Computed volume per atom and density of selected crystals of space group P3m1

Listed here are the volume per atom and density of 13 crystals of space group P3m1, as obtained from SevenNet-0 calculations run in SevenNet 0.13.0. The mean atomic mass column needs no calculation, since it follows from the formula alone.

| crystal | volume per atom (Å³) | density (g/cm³) | mean atomic mass (u) |
|---|---|---|---|
| GeSn2Te2Se | 30.22 | 5.900 | 107 |
| YScIn | 26.01 | 5.293 | 83 |
| Zn3HgS4 | 21.80 | 4.998 | 66 |
| Ta2NbCrN4 | 12.01 | 9.729 | 70 |
| Al3Sb2P | 26.67 | 3.688 | 59 |
| GaIn2Sb2As | 32.05 | 5.335 | 103 |
| Al4In2Sb4AsP | 29.11 | 4.424 | 78 |
| B2SbP | 15.09 | 4.797 | 44 |
| ZnHgSe2 | 27.16 | 6.478 | 106 |
| Zr3HfCN3 | 12.36 | 8.500 | 63 |
| ZnCdHgS3 | 24.42 | 5.379 | 79 |
| In2SbP | 31.41 | 5.054 | 96 |
| Fe6Si3Ge2Sn | 14.04 | 6.735 | 57 |

The largest volume per atom in the table belongs to GaIn2Sb2As, at 32.05 Å³. The smallest belongs to Ta2NbCrN4, at 12.01 Å³. On the whole, a higher mean atomic mass goes together with a larger volume per atom in this table. Compare Ta2NbCrN4 with Al3Sb2P. The mean atomic mass of Ta2NbCrN4 is higher (70 u against 59 u), while its volume per atom is smaller (12.01 Å³ against 26.67 Å³), contrary to the tendency. The 4 crystals that contain indium have a mean volume per atom of 29.64 Å³. For the others, the mean is 20.42 Å³.